The table lists longitudinal speed of sound, static permittivity and birefringence for 6 crystals of three elements. All values were calculated with PBEsol in the unnamed code.

```
crystal    structure  longitudinal speed of sound (km/s)  static relative permittivity  birefringence, extraordinary less ordinary index
ThSn2O6        P-31m                                5.80                            15                                           −0.0540
YInO3            R3c                                6.03                            14                                           −0.0535
ThGeO4      I4_1/amd                                5.78                            14                                            0.0832
YAl3O6            R3                                8.56                            14                                           −0.0406
Ca5Br8Cl2       P4/n                                3.81                            13                                           −0.0281
ScAl3O6          R-3                                9.54                            12                                           −0.1268
```

Sort the rows by longitudinal speed of sound, and the birefringence mostly falls. YAl3O6 and ThSn2O6 go against this. YAl3O6 has the higher longitudinal speed of sound (8.56 km/s against 5.80 km/s) but the higher birefringence (-0.0406 against -0.0540). ThSn2O6 and ThGeO4 match in longitudinal speed of sound (5.80 km/s, 5.78 km/s) but not in birefringence (-0.0540, 0.0832).